**Point defects in crystals that contain magnesium: distance to the site's neighbours, change in volume per atom and maximum atomic spin moment**

Here we have 10 point defects in crystals that contain magnesium, and for each one the distance to the site's neighbours, change in volume per atom and maximum atomic spin moment were calculated with PBE, using VASP 6.6.1.

```json
[
  {"crystal": "Mg2SiO4", "crystal structure": "spinel", "defect": "Al-doped, cell of 56 atoms", "mean distance to neighbours (Å)": 1.8102, "change in volume (%)": 1.08, "max. spin moment of an atom (μB)": 0.08},
  {"crystal": "MgZnSi2N4", "crystal structure": "P2_1", "defect": "12.5% C", "mean distance to neighbours (Å)": 1.8251, "change in volume (%)": 2.17, "max. spin moment of an atom (μB)": 0.32},
  {"crystal": "Mg2ZnCdO4", "crystal structure": "Pm", "defect": "Cu-doped, cell of 32 atoms", "mean distance to neighbours (Å)": 2.0057, "change in volume (%)": -0.26, "max. spin moment of an atom (μB)": 0.58},
  {"crystal": "MgZn2O3", "crystal structure": "P6_3mc", "defect": "N-doped, cell of 36 atoms", "mean distance to neighbours (Å)": 2.0233, "change in volume (%)": 0.58, "max. spin moment of an atom (μB)": 0.44},
  {"crystal": "Mg2ZnO3", "crystal structure": "P-6m2", "defect": "25% Cu", "mean distance to neighbours (Å)": 2.0702, "change in volume (%)": -0.03, "max. spin moment of an atom (μB)": 0.59},
  {"crystal": "MgTi2MnO6", "crystal structure": "R3", "defect": "Sc-doped, cell of 40 atoms", "mean distance to neighbours (Å)": 2.1179, "change in volume (%)": 0.05, "max. spin moment of an atom (μB)": 4.14},
  {"crystal": "Mg3ZnO4", "crystal structure": "C2/m", "defect": "12.5% N", "mean distance to neighbours (Å)": 2.1455, "change in volume (%)": 1.31, "max. spin moment of an atom (μB)": 0.41},
  {"crystal": "Mg3Zn2O5", "crystal structure": "R-3m", "defect": "Cu-doped, cell of 40 atoms", "mean distance to neighbours (Å)": 2.1596, "change in volume (%)": 0.09, "max. spin moment of an atom (μB)": 0.59},
  {"crystal": "Mg2PBr", "crystal structure": "R3m", "defect": "Ge-doped, cell of 28 atoms", "mean distance to neighbours (Å)": 2.6118, "change in volume (%)": 1.65, "max. spin moment of an atom (μB)": 0.22},
  {"crystal": "Mg3MnTe4", "crystal structure": "P-4m2", "defect": "Cu-doped, cell of 32 atoms", "mean distance to neighbours (Å)": 2.6491, "change in volume (%)": -1.14, "max. spin moment of an atom (μB)": 4.16}
]
```

MgZnSi2N4 with 12.5% C comes out with the largest change in volume per atom in the table, 2.17 %, while Cu-doped Mg3MnTe4 has the smallest, -1.14 %. If you sort by change in volume per atom, the maximum atomic spin moments tend to drop as you go, so a larger change in volume per atom mostly goes with a smaller maximum atomic spin moment. The tendency does not hold for every pair. MgZnSi2N4 with 12.5% C has the larger change in volume per atom (2.17 % against 1.08 % for Al-doped Mg2SiO4), yet its maximum atomic spin moment of 0.32 μB is larger than that of Al-doped Mg2SiO4, at 0.08 μB. Comparing Sc-doped MgTi2MnO6 with Cu-doped Mg2ZnCdO4 gives another case that breaks the pattern, since Sc-doped MgTi2MnO6 has the larger change in volume per atom, 0.05 % compared with -0.26 %, and yet its maximum atomic spin moment of 4.14 μB is larger than the 0.58 μB of Cu-doped Mg2ZnCdO4.